## Formation energy, density and mean nearest-neighbour distance in crystals that contain cadmium

The values in the following table are the formation energy, density and mean nearest-neighbour distance of 10 crystals that contain cadmium. I obtained them from vdW-DF3-opt2 calculations carried out in Quantum ESPRESSO. Mean atomic masses are taken from the formula of each crystal. They are not calculated results.

| crystal | formation energy (eV/atom) | density (g/cm³) | mean nearest-neighbour distance (Å) | mean atomic mass (u) |
|---|---|---|---|---|
| CdH6C2 (P2_1/c) | −0.01 | 2.546 | 1.220 | 15.83 |
| Li2CdSnS4 (I-42m) | −0.97 | 3.458 | 2.420 | 46.66 |
| Zn2CdS3 (Imm2) | −0.84 | 4.417 | 2.364 | 56.56 |
| Ga2CdSiAs4 (I-42m) | −0.19 | 5.053 | 2.439 | 72.45 |
| Cd2SeS (I-42d) | −0.63 | 5.131 | 2.579 | 83.96 |
| GaInCdSiAs4 (I-4) | −0.16 | 5.159 | 2.465 | 78.09 |
| GaCd2AgSe4 (I-42m) | −0.51 | 5.604 | 2.509 | 89.79 |
| CdAu2SnS4 (I-42m) | −0.26 | 6.448 | 2.489 | 94.16 |
| Cd3Te2Se (P-3m1) | −0.33 | 7.139 | 2.938 | 111.90 |
| AlCd2Cu5 (I4/mmm) | −0.05 | 8.474 | 2.562 | 71.19 |

The density ranges from 2.546 g/cm³ for CdH6C2 to 8.474 g/cm³ for AlCd2Cu5. Where one crystal has a larger mean nearest-neighbour distance than another, its density is usually higher too. The density of Cd2SeS is lower than that of CdAu2SnS4 (5.131 g/cm³ against 6.448 g/cm³), even though Cd2SeS has the larger mean nearest-neighbour distance (2.579 Å against 2.489 Å). Cd2SeS and AlCd2Cu5 have nearly the same mean nearest-neighbour distance, 2.579 Å and 2.562 Å, but clearly different densities: 5.131 g/cm³ and 8.474 g/cm³.